# Crystals of space group P-4 that contain oxygen: minimum direct gap and lattice parameter a

Calculated minimum direct gap and lattice parameter a of 9 crystals of space group P-4 that contain oxygen. Method PBEsol, program VASP 6.6.1.

| crystal | minimum direct gap (eV) | a (Å) |
|---|---|---|
| TaNb2BiO10 | 0.893 | 6.997 |
| Ta3VO10 | 2.221 | 6.942 |
| TaNb2VO10 | 2.101 | 6.860 |
| TaNb2AsO10 | 3.129 | 6.768 |
| TaNb2PO10 | 2.856 | 6.599 |
| Ti3SnO8 | 3.635 | 5.868 |
| TiSi3O8 | 4.476 | 5.214 |
| Si3SnO8 | 3.938 | 5.017 |
| Si3GeO8 | 5.154 | 4.970 |

Si3GeO8 tops the table in minimum direct gap with 5.154 eV, and TaNb2BiO10 comes last with 0.893 eV. Crystals with a larger minimum direct gap mostly have a smaller lattice parameter a. Against the trend, Ta3VO10 has a larger minimum direct gap than TaNb2VO10, 2.221 eV against 2.101 eV, while its lattice parameter a of 6.942 Å is larger than the 6.860 Å of TaNb2VO10. For the 5 crystals that contain tantalum, the mean minimum direct gap is 2.240 eV, compared with 4.301 eV for the rest.